## A table of crystals of space group P6_3/mmc with their density and volume per atom

We calculated the density and volume per atom for 13 crystals of space group P6_3/mmc with GFN1-xTB in tblite. The results are given in the table.

\begin{tabular}{lrr}
\hline
crystal & density (g/cm³) & volume per atom (Å³) \\
\hline
Co3Si & 8.114 & 10.482 \\
AlP & 2.291 & 21.007 \\
SiSn & 4.476 & 27.232 \\
BiTe & 7.215 & 38.735 \\
Ti2S & 4.222 & 16.753 \\
SiC & 2.151 & 15.477 \\
Ti4MoN3 & 5.926 & 11.539 \\
Co2Si & 7.409 & 10.904 \\
Sn & 5.720 & 34.463 \\
Ru & 11.902 & 14.102 \\
SiGe2 & 5.420 & 17.702 \\
BN & 2.242 & 9.190 \\
Ti3C2 & 4.537 & 12.268 \\
\hline
\end{tabular}

In this set, the volume per atom ranged from 9.190 Å³ for BN to 38.735 Å³ for BiTe. Knowing the volume per atom of a crystal in this set did not tell us much about its density. The density was computed as the mean atomic mass divided by the volume per atom. The factor 1.6605 converted the ratio from u per Å³ to g/cm³.